## Crystals that contain caesium and their computed volume per atom, density, band gap and formation energy

Below are volume per atom, density, band gap and formation energy of 15 crystals that contain caesium. They come from r2SCAN calculations run in VASP.

| crystal | volume per atom (Å³) | density (g/cm³) | band gap (eV) | formation energy (eV/atom) |
|---|---|---|---|---|
| CsCu4As3 (P4/mmm) | 20.74 | 6.12 | 0.000 | −0.160 |
| CsKCl2 (Cmcm) | 35.86 | 2.81 | 5.207 | −2.187 |
| Cs3RbLi2In2I12 (R3m) | 42.17 | 4.43 | 1.460 | −1.394 |
| Cs2LiBiCl6 (Fm-3m) | 29.70 | 3.88 | 4.061 | −1.853 |
| Cs3P2Br4Cl5 (P1) | 32.30 | 3.52 | 2.093 | −1.340 |
| Cs3CdPb2F9 (P-3m1) | 20.93 | 5.80 | 4.279 | −2.729 |
| CsLiSn4Cl10 (I422) | 28.59 | 3.52 | 3.291 | −1.347 |
| CsRb3Ag2Bi2F12 (P-4m2) | 19.94 | 5.21 | 2.933 | −2.464 |
| CsLuS2 (R-3m) | 27.92 | 5.53 | 2.433 | −2.092 |
| CsCdBr3 (cubic perovskite) | 34.11 | 4.72 | 1.400 | −1.583 |
| Cs3RbAg2Bi2F12 (P-4m2) | 20.29 | 5.51 | 3.050 | −2.487 |
| CsAgCl2 (P-3m1) | 29.60 | 4.37 | 3.137 | −1.338 |
| Cs4Sn3S3 (Fmm2) | 41.43 | 3.94 | 0.000 | −0.728 |
| CsNaAu2 (P4/mmm) | 29.29 | 7.79 | 0.000 | −0.293 |
| Cs2LiInCl6 (R-3m) | 28.19 | 3.54 | 3.984 | −1.955 |

As a tendency, a higher formation energy goes with a smaller band gap. The tendency does not hold for Cs2LiBiCl6 and CsRb3Ag2Bi2F12. Cs2LiBiCl6 has a higher formation energy (−1.853 eV/atom vs. −2.464 eV/atom). Its band gap is nonetheless larger (4.061 eV vs. 2.933 eV). A further exception is CsLiSn4Cl10 compared with CsLuS2. The formation energy of CsLiSn4Cl10 is higher: −1.347 eV/atom versus −2.092 eV/atom. Its band gap is still larger: 3.291 eV versus 2.433 eV. Averaged over the 6 crystals that contain chlorine, the band gap is 3.629 eV. The remaining crystals give 1.728 eV.